# Results for point defects in crystals that contain indium: distance to the site's neighbours and change in volume per atom

This table collects calculated distance to the site's neighbours and change in volume per atom for 11 point defects in crystals that contain indium. The calculations used PBEsol and were carried out in VASP 6.6.1.

```
crystal       crystal structure                                               defect  mean distance to neighbours (Å)  change in volume (%)
Al2GaInSbAs3                 Pm                           Si-doped, cell of 32 atoms                             2.46                 −2.10
GaInAs2                      Cm                           Cd-doped, cell of 24 atoms                             2.59                 −0.66
In3Ni2                    P-3m1                           Cd-doped, cell of 30 atoms                             2.88                 −0.20
GaInO3                      R32                            W-doped, cell of 40 atoms                             2.07                  0.32
AlIn3N4                     R3m                            C-doped, cell of 32 atoms                             2.15                  0.36
InAlSb2                     R3m  14.3% Sn, +0.75% biaxial strain in the (0001) plane                             2.90                  0.85
GaIn7As8                   Pmm2                           Se-doped, cell of 32 atoms                             2.68                  1.04
In5Sb2As3                   R3m                                             6.67% Pb                             2.80                  1.34
AlGa2In3As6                P3m1                           Sn-doped, cell of 36 atoms                             2.66                  1.35
InPd5P                   P4/mmm                           Se-doped, cell of 28 atoms                             2.48                  1.49
AlGa3In2N6                 P3m1                                             4.17% Ge                             2.28                  3.43
```

The distance to the site's neighbours and the change in volume per atom show no clear relation in this table. For Si-doped Al2GaInSbAs3 and Se-doped InPd5P, the distance to the site's neighbours hardly differs (2.46 Å against 2.48 Å), whereas the change in volume per atom differs markedly (−2.10 % against 1.49 %).

InAlSb2 with 14.3% Sn shows the largest distance to the site's neighbours in the table (2.90 Å). The smallest distance to the site's neighbours belongs to W-doped GaInO3 (2.07 Å). Crystals that contain antimony, 3 in total, average 2.72 Å in distance to the site's neighbours, compared with 2.47 Å for the remaining ones.